**Screening crystals that contain molybdenum by entropy at 298 K, linear thermal expansion coefficient at 300 K and basal-plane product of resistivity and mean free path**

The table below lists the entropy at 298 K, linear thermal expansion coefficient at 300 K and basal-plane product of resistivity and mean free path of 8 crystals that contain molybdenum, calculated with PBEsol in VASP.

| crystal | entropy at 298 K (J/(K·mol of atoms)) | linear thermal expansion at 300 K (×10⁻⁶/K) | basal-plane product of resistivity and mean free path (×10⁻¹⁶ Ω m²) |
|---|---|---|---|
| Ni4Mo (I4/m) | 27.9 | 8.9 | 11.327 |
| Ti2RuMo (P4/mmm) | 28.2 | 7.0 | 6.203 |
| Ta2Mo (I4/mmm) | 34.6 | 6.0 | 5.583 |
| TaMo (P4/nmm) | 32.0 | 5.4 | 6.827 |
| TaMoN (P4/nmm) | 22.6 | 5.0 | 9.084 |
| TaMo3 (P4/mmm) | 29.4 | 5.0 | 7.217 |
| TaMo2 (I4/mmm) | 29.8 | 4.8 | 8.269 |
| TiMoN2 (P-6m2) | 13.4 | 4.7 | 20.084 |

Of all the crystals in the table, TiMoN2 has the largest basal-plane product of resistivity and mean free path (20.084 ×10⁻¹⁶ Ω m²) and Ta2Mo has the smallest basal-plane product of resistivity and mean free path (5.583 ×10⁻¹⁶ Ω m²). On the whole, the higher the entropy at 298 K, the smaller the basal-plane product of resistivity and mean free path. Compare TaMo2 and Ti2RuMo. The entropy at 298 K of TaMo2 (29.8 J/(K·mol of atoms)) is higher than that of Ti2RuMo (28.2 J/(K·mol of atoms)), but the basal-plane product of resistivity and mean free path of TaMo2 (8.269 ×10⁻¹⁶ Ω m²) is larger than that of Ti2RuMo (6.203 ×10⁻¹⁶ Ω m²). Among the crystals that contain tantalum, 5 in number, the mean basal-plane product of resistivity and mean free path is 7.396 ×10⁻¹⁶ Ω m², against 12.538 ×10⁻¹⁶ Ω m² among the others.